# Computed formation energies in crystals of space group R-3m

The following 17 crystals of space group R-3m are listed with their formation energies, as calculated with r2SCAN in the program GPAW. The mean atomic mass requires no calculation beyond the formula, so it is not a computed result.

| crystal | formation energy (eV/atom) | mean atomic mass (u) |
|---|---|---|
| Sr3Nb2O8 | -3.1700 | 44.36 |
| RbScSe2 | -1.8659 | 72.09 |
| Cs2SnBr3Cl3 | -1.6901 | 81.18 |
| RbKInCuCl6 | -1.5923 | 51.56 |
| In4Br7 | -1.0093 | 92.60 |
| NaGaSe2 | -0.8846 | 62.66 |
| Ti8C5 | -0.8831 | 34.08 |
| Mg2SbBr | -0.8350 | 62.57 |
| Ni3Pb2S2 | -0.3885 | 93.51 |
| InBiTe2 | -0.2855 | 144.75 |
| In2AsP | -0.1350 | 83.88 |
| Pb2BrN | -0.0807 | 127.08 |
| Cu2SbBr | -0.0616 | 82.19 |
| B6Sb | -0.0048 | 26.66 |
| Cd6Sb3As | 0.0474 | 111.47 |
| NiAu | 0.2200 | 127.83 |
| Ge2B13 | 0.3450 | 19.05 |

No consistent pattern links the formation energy to the mean atomic mass in these data. The highest formation energy in the table belongs to Ge2B13 (0.3450 eV/atom), the lowest to Sr3Nb2O8 (-3.1700 eV/atom).